# Screening of films with (010) faces that contain fluorine by mean nearest-neighbour distance and electron affinity

The table below lists the mean nearest-neighbour distance and electron affinity of 7 films with (010) faces that contain fluorine, all calculated with PBE in GPAW 26.7.0.

\begin{tabular}{lrrrr}
\hline
crystal & crystal structure & film & mean nearest-neighbour distance (Å) & electron affinity (eV) \\
\hline
CoNiF4(010) & Cmmm & 10.0 Å & 2.010 & 5.93 \\
Al4As3F3(010) & Cm & 7.9 Å & 2.065 & 3.81 \\
CaMgF4(010) & Cmmm & 14.3 Å & 2.072 & 2.46 \\
YF3(010) & Pnma & 3.5 Å & 2.198 & 2.32 \\
CaF2(010) & Pnma & 5.5 Å & 2.222 & 1.77 \\
SrMgF4(010) & Cmc2\_1 & 22.1 Å & 2.072 & 1.59 \\
BaF2(010) & Pnma & 6.2 Å & 2.556 & 1.06 \\
\hline
\end{tabular}

At the top of the range, the mean nearest-neighbour distance of BaF2(010) is largest, at 2.556 Å. At the bottom sits CoNiF4(010), with 2.010 Å. There is a general tendency for a larger mean nearest-neighbour distance to come with a smaller electron affinity, with some exceptions. Compare YF3(010) with SrMgF4(010): the mean nearest-neighbour distance is larger for YF3(010) (2.198 Å against 2.072 Å), while the electron affinity is larger (2.32 eV against 1.59 eV). The mean nearest-neighbour distance hardly separates Al4As3F3(010) from SrMgF4(010) (2.065 Å against 2.072 Å), while the electron affinity does, at 3.81 eV and 1.59 eV.